Films that contain zinc: density of states near the Fermi level and work function

The table below lists the density of states near the Fermi level and work function of 11 films that contain zinc. All values were calculated with PBE in GPAW.

```
crystal         crystal structure                     film  DOS within 0.2 eV of the Fermi level (states/eV per atom)  work function (eV)
TiZn2Cu(110)                    –   8 Å, Ti at the surface                                                      1.073                 4.5
ZnNi(110)                  P4/mmm                    7.7 Å                                                      0.536                 4.5
Sc3Zn2Ag4(001)                  –  14 Å, Zn at the surface                                                      0.753                 4.5
Ti2ZnPt(110)                 P4mm                    4.6 Å                                                      1.020                 4.3
NbZn3(111)             Cu3Au type                    6.8 Å                                                      0.970                 4.1
Ta6Zn2Ga7(100)                  –  10 Å, Zn at the surface                                                      0.509                 4.1
ZnGa8Pt(010)                    –  12 Å, Ga at the surface                                                      0.389                 4.0
Mg2Zn(10-10)                P-62m                    4.6 Å                                                      0.561                 3.7
Zr2Zn(101)                 I4/mmm                    6.3 Å                                                      1.293                 3.5
SrHfZn2(110)               P4/mmm                    9.8 Å                                                      0.755                 2.8
BaHfZn2(110)               P4/mmm                    9.9 Å                                                      0.832                 2.5
```

Sorting by density of states near the Fermi level does not put the work function values into any recognisable order. No crystal here exceeds Zr2Zn(101) in density of states near the Fermi level, which reaches 1.293 states/eV per atom, and none falls below ZnGa8Pt(010), which comes to 0.389 states/eV per atom.